Calculated values of maximum shift of a host atom and outward shift of the neighbours for a set of point defects in crystals that contain scandium

For this table we calculated the maximum shift of a host atom and outward shift of the neighbours of 13 point defects in crystals that contain scandium, using MACE-MPA-0 as implemented in MACE.

\begin{tabular}{lrrrr}
\hline
crystal & crystal structure & defect & max. shift of a host atom (Å) & mean outward shift of neighbours (Å) \\
\hline
Sc2GaN3 & P3m1 & Ga vacancy (site 1 of 2), cell of 35 atoms & 0.67 & 0.57 \\
Sc2GeTe3Se & – & Se vacancy, sheet, cell of 27 atoms & 0.28 & 0.28 \\
La3Sc2InN6 & P3m1 & N vacancy (site 6 of 6), cell of 35 atoms & 0.27 & 0.23 \\
YScInN3 & P3m1 & Sc vacancy (site 2 of 2), cell of 35 atoms & 0.20 & 0.20 \\
ScGaCu2O4 & P-3m1 & Ga vacancy, cell of 31 atoms & 0.20 & 0.19 \\
ScN & rock salt & Sc vacancy, cell of 31 atoms & 0.12 & 0.12 \\
ScCu & CsCl type & Sc-on-Cu antisite, cell of 32 atoms & 0.12 & 0.12 \\
ScAg & CsCl type & Sc vacancy, cell of 31 atoms & 0.09 & 0.08 \\
Y3Sc4InN8 & Pm & Y-on-Sc antisite (site 3 of 4), cell of 32 atoms & 0.08 & 0.07 \\
Sc3InN4 & Cmmm & N vacancy (next to 1 In and 5 Sc), cell of 31 atoms & 0.16 & 0.05 \\
ScAl2InO6 & R3 & In-on-Sc antisite, cell of 40 atoms & 0.05 & 0.05 \\
ScGa2InO6 & P-3m1 & O vacancy (next to 1 Ga and 3 In), cell of 29 atoms & 0.23 & 0.02 \\
Sc2AlSi2 & P4/mbm & Si-on-Sc antisite, cell of 30 atoms & 0.05 & 0.00 \\
\hline
\end{tabular}

If you sort by outward shift of the neighbours, the Ga vacancy in Sc2GaN3 comes out on top with 0.57 Å, while the Si-on-Sc antisite in Sc2AlSi2 sits at the bottom with 0.00 Å. Crystals with a larger outward shift of the neighbours tend to have a larger maximum shift of a host atom as well, though not in every case. An example that goes the other way: the outward shift of the neighbours of the Sc vacancy in ScN (0.12 Å) is larger than that of the O vacancy in ScGa2InO6 (0.02 Å), and still the Sc vacancy in ScN has a smaller maximum shift of a host atom, 0.12 Å compared with 0.23 Å. The same happens with the Sc vacancy in ScAg and the N vacancy in Sc3InN4. Although the Sc vacancy in ScAg has a larger outward shift of the neighbours than the N vacancy in Sc3InN4 (0.08 Å versus 0.05 Å), its maximum shift of a host atom of 0.09 Å is smaller than that of the N vacancy in Sc3InN4, which is 0.16 Å. Of the crystals in the table, 3 contain gallium. Their mean outward shift of the neighbours is 0.26 Å, while the rest average 0.12 Å.